Densities of states near the Fermi level across crystals of two elements

Densities of states near the Fermi level, calculated with PW91 in GPAW, for 10 crystals of two elements. Values are below. Geometry came from an earlier relaxation with PBEsol, not with the method used here. Mean atomic mass was taken from the chemical formula. No calculation involved.

```
crystal             DOS within 0.2 eV of the Fermi level (states/eV per atom)  mean atomic mass (u)
MnNi3 (Cu3Au type)                                                       1.11                  57.8
Zn2Sb (P4/nmm)                                                           0.36                  84.2
FePd3 (C2/m)                                                             0.91                  93.8
In2Se (I4/mmm)                                                           0.20                 102.9
RhSn (P6/mmm)                                                            0.32                 110.8
PtSi (Pnma)                                                              0.22                 111.6
In2Ag (I4/mcm)                                                           0.40                 112.5
WAs (I4_1md)                                                             0.63                 129.4
Hf2Ge (I4/mcm)                                                           0.39                 143.2
Au2Sb (P4/nmm)                                                           0.44                 171.9
```

The density of states near the Fermi level of MnNi3 is the highest here, 1.11 states/eV per atom. That of In2Se is the lowest, 0.20 states/eV per atom. In this table, mean atomic mass does not track density of states near the Fermi level in any visible way.